Each row gives one of 10 films with (11-20) faces. The columns hold the electron affinity and ionisation energy, as calculated with PBE in CP2K. The crystal structures had been relaxed with PBEsol before these calculations.

| crystal | crystal structure | film | electron affinity (eV) | ionisation energy (eV) |
|---|---|---|---|---|
| Ga2CO(11-20) | R3m | 8.2 Å | 4.9 | 5.00 |
| Al2SbP(11-20) | P3m1 | 6.1 Å | 4.7 | 5.17 |
| AlBP2(11-20) | P3m1 | 3.5 Å | 4.5 | 5.70 |
| SiGe2C(11-20) | P3m1 | 8.7 Å | 4.5 | 4.59 |
| GeSnTeS(11-20) | R3m | 6.2 Å | 4.0 | 4.46 |
| Ge(11-20) | R-3 | 12.3 Å, H-capped | 3.9 | 4.24 |
| MgZnO2(11-20) | R-3m | 6.0 Å | 3.9 | 4.92 |
| VAlC2(11-20) | R3m | 6.5 Å | 3.9 | 4.44 |
| Al2InAsP2(11-20) | P3m1 | 4.0 Å | 3.8 | 5.89 |
| Zn5Se2S3(11-20) | R3m | 3.9 Å | 2.9 | 5.87 |

The electron affinity is largest for Ga2CO(11-20), with 4.9 eV. It is smallest for Zn5Se2S3(11-20), with 2.9 eV. The ionisation energy and the electron affinity show no clear relation in this table. The ionisation energy hardly separates Al2InAsP2(11-20) (5.89 eV) from Zn5Se2S3(11-20) (5.87 eV). The electron affinity does, with 3.8 eV against 2.9 eV.